We calculate the maximum atomic spin moment and density of states near the Fermi level of 7 films with (10-10) faces with LDA in FLEUR, and the table below gives the results. All structures have already been relaxed with PBEsol, and we use them as they are.

```
crystal          crystal structure                     film  max. spin moment of an atom (μB)  DOS within 0.2 eV of the Fermi level (states/eV per atom)
MnSb(10-10)                      –  10 Å, Sb at the surface                               2.9                                                        1.0
Zr3Ti(10-10)                     –  11 Å, Ti at the surface                               0.0                                                        1.7
CrPtSb2(10-10)                   –   7 Å, Sb at the surface                               2.9                                                        0.5
CrPtBiSb(10-10)                  –   7 Å, Bi at the surface                               2.9                                                        0.6
Ni(10-10)                      hcp                   10.6 Å                               0.7                                                        1.9
FeNi(10-10)                   R-3m                    5.7 Å                               2.7                                                        1.2
Mn3BiSb2(10-10)                  –  10 Å, Bi at the surface                               3.0                                                        0.9
```

Crystals with a larger maximum atomic spin moment mostly have a lower density of states near the Fermi level. Mn3BiSb2(10-10) and CrPtSb2(10-10) go against this tendency: Mn3BiSb2(10-10) has the larger maximum atomic spin moment (3.0 μB against 2.9 μB), yet its density of states near the Fermi level is higher, 0.9 states/eV per atom against 0.5 states/eV per atom.